Calculated mean nearest-neighbour distances of crystals that contain hafnium

Listed are 13 crystals that contain hafnium and their mean nearest-neighbour distances. The calculations used rev-vdW-DF2 and were carried out in VASP 6.6.1. The mean atomic mass is not a calculated result. It follows from the chemical formula.

```
crystal       structure  mean atomic mass (u)  mean nearest-neighbour distance (Å)
HfMo2O8            C2/m                  45.3                                 1.80
HfSi2C3            P3m1                  45.1                                 1.88
HfPtS4            P-3m1                  83.6                                 2.47
Zr4HfPtS12         C2/m                  62.4                                 2.51
HfPtSe2S2         P-3m1                  99.3                                 2.54
HfTiSn2Se3S5         Pm                  71.7                                 2.55
ZrHfS4             P2/m                  66.3                                 2.55
HfVSe4             C2/m                  90.9                                 2.56
Hf3Se2S4           P3m1                  91.3                                 2.57
Hf2TiSe6           C2/m                  97.6                                 2.62
HfTaNbSe6          P3m1                 102.9                                 2.63
HfTeSe           P2_1/m                 128.4                                 2.74
HfPdTe4            P2/m                 132.6                                 2.79
```

Among these crystals, HfPdTe4 has the largest mean nearest-neighbour distance (2.79 Å) and HfMo2O8 the smallest mean nearest-neighbour distance (1.80 Å). The mean nearest-neighbour distance mostly follows the mean atomic mass. A higher mean atomic mass usually comes with a larger mean nearest-neighbour distance. HfPtSe2S2 and HfVSe4 go against this. Although HfPtSe2S2 has the higher mean atomic mass of the two (99.3 u and 90.9 u), its mean nearest-neighbour distance of 2.54 Å is smaller than the 2.56 Å of HfVSe4. HfPtS4 and ZrHfS4 form a further exception. For HfPtS4 the mean atomic mass is 83.6 u and for ZrHfS4 it is 66.3 u, so HfPtS4 has the higher mean atomic mass. Even so, the mean nearest-neighbour distance of HfPtS4, 2.47 Å, is smaller than that of ZrHfS4, 2.55 Å.